Here is a table of 15 crystals that contain aluminium with their mean nearest-neighbour distance, formation energy and density, all calculated with PET-OMat-S in UPET.

```
crystal,mean nearest-neighbour distance (Å),formation energy (eV/atom),density (g/cm³)
Y2Sc3Al3N8 (Pmm2),2.1608,-1.45,4.62
YSc3AlInN6 (Cm),2.1759,-1.36,5.21
Al3Pt2 (P6_3/mmc),2.5348,-0.85,9.00
Al8Co3Ru5 (Pmmm),2.5420,-0.61,7.23
Al6Co2Ni3Cu (Pmm2),2.4788,-0.57,5.96
Al4As2PN (P-42m),2.1659,-0.55,3.33
Al5InAs6 (P3m1),2.4983,-0.42,3.95
La2AlGaNi8 (P-6m2),2.5261,-0.42,7.81
GaAlAs2 (F-43m),2.4847,-0.41,4.32
AlAgTe2 (I-42d),2.6985,-0.37,5.15
AlGa3Sb2As2 (Pm),2.5361,-0.25,4.89
Al3NiAg3 (Cm),2.5769,-0.19,7.08
Zr3Hf2Al (R32),3.0303,-0.12,8.34
CaAl2 (I4/mmm),2.9385,-0.12,2.35
LuMgAl3In3 (P-4m2),3.0476,-0.11,6.05
```

LuMgAl3In3 has the highest formation energy, at -0.11 eV/atom, while Y2Sc3Al3N8 has the lowest, at -1.45 eV/atom. In most cases, a crystal whose mean nearest-neighbour distance is larger also has a formation energy that is higher. The trend does not hold everywhere. Al8Co3Ru5 has a larger mean nearest-neighbour distance than GaAlAs2 (2.5420 Å vs. 2.4847 Å), and still its formation energy (-0.61 eV/atom) is lower than that of GaAlAs2 (-0.41 eV/atom). A similar mean nearest-neighbour distance does not mean a similar formation energy. Y2Sc3Al3N8 has 2.1608 Å and Al4As2PN has 2.1659 Å, yet the formation energies are -1.45 eV/atom and -0.55 eV/atom. The mean formation energy is -1.12 eV/atom for the 3 crystals that contain nitrogen and -0.37 eV/atom for all the others.